### Maximum atomic spin moments across a set of crystals of four elements

We have now calculated the maximum atomic spin moments for 10 crystals of four elements, using PBE in Quantum ESPRESSO 7.5, and the results are collected in the table. The mean atomic mass in the table follows from the formula alone, so no calculation was needed for it.

```
crystal,structure,max. spin moment of an atom (μB),mean atomic mass (u)
MnCoCuPb,F-43m,3.6,96
Al3CoPtRh,P4mm,0.7,73
AlFeNiAg,F-43m,2.9,62
Sc2Co2SiSn,Fmm2,0.0,59
Mn2InBiO6,R3,3.5,53
SrFeSO,Pmmm,2.8,48
GaInCuO4,Imma,0.6,45
LaV2AgO6,P4/mmm,0.8,44
MnFeAgO4,Imma,3.5,40
SrFeCO2,P4/mmm,2.0,37
```

Across these crystals, the maximum atomic spin moment does not follow the mean atomic mass in any obvious direction. For the 3 crystals that contain manganese, the maximum atomic spin moment comes to 3.5 μB on average, against 1.4 μB for the remaining ones. The maximum atomic spin moment is largest for MnCoCuPb and smallest for Sc2Co2SiSn, with values of 3.6 μB and 0.0 μB.